Listed here are 7 films that contain potassium together with their surface energy, electron affinity, mean nearest-neighbour distance and band gap, each obtained from an LDA calculation in GPAW 26.7.0.

```
crystal       crystal structure    film  surface energy (J/m²)  electron affinity (eV)  mean nearest-neighbour distance (Å)  band gap (eV)
RbKCl2(110)              P4/mmm  12.5 Å                   0.16                     1.4                                3.065          4.825
KScO2(11-20)               R-3m   4.8 Å                   1.47                     1.7                                2.172          2.311
K2S(111)           antifluorite  16.6 Å                   0.23                     1.3                                3.106          2.193
K2Se(111)          antifluorite  12.9 Å                   0.22                     1.6                                3.217          2.045
KAuCl4(100)              I4/mcm  10.6 Å                   0.17                     5.7                                2.415          1.420
K2Se3(110)               Cmc2_1   6.0 Å                   0.29                     3.1                                2.691          1.321
KMo3S3(0001)             P6_3/m   8.8 Å                   1.27                     4.5                                2.504          0.169
```

The band gap ranges from 0.169 eV for KMo3S3(0001) to 4.825 eV for RbKCl2(110). Where the electron affinity is larger, the band gap is mostly smaller. For RbKCl2(110) (electron affinity 1.4 eV, band gap 4.825 eV) and K2S(111) (electron affinity 1.3 eV, band gap 2.193 eV), the tendency fails: the larger electron affinity belongs to RbKCl2(110), yet its band gap is larger.